## Computed gap between filled and empty levels and maximum atomic spin moment, point defects in crystals that contain nitrogen

Calculated gap between filled and empty levels and maximum atomic spin moment for 6 point defects in crystals that contain nitrogen are tabulated here. Method: LDA, program: CP2K.

```
crystal   crystal structure                                      defect  gap between filled and empty levels (eV)  max. spin moment of an atom (μB)
BN                        –           Se-doped, sheet, cell of 32 atoms                                       0.3                              0.24
AlBN2                     –           Si-doped, sheet, cell of 32 atoms                                       0.5                              0.43
NaNO3                  R-3c                                     8.33% F                                       0.7                              0.46
GaAlN2                P-4m2                  Si-doped, cell of 32 atoms                                       0.0                              0.52
Ge3Sn3N8                 Pm                                     6.25% C                                       0.2                              0.73
Si5GeN8                 I-4  Si vacancy (site 1 of 2), cell of 27 atoms                                       0.0                              0.74
```

Crystals with a larger gap between filled and empty levels mostly have a smaller maximum atomic spin moment. The comparison between NaNO3 with 8.33% F and Se-doped BN breaks the pattern. The gap between filled and empty levels is 0.7 eV for NaNO3 with 8.33% F and 0.3 eV for Se-doped BN, but the maximum atomic spin moment of NaNO3 with 8.33% F, 0.46 μB, is larger than the 0.24 μB found for Se-doped BN.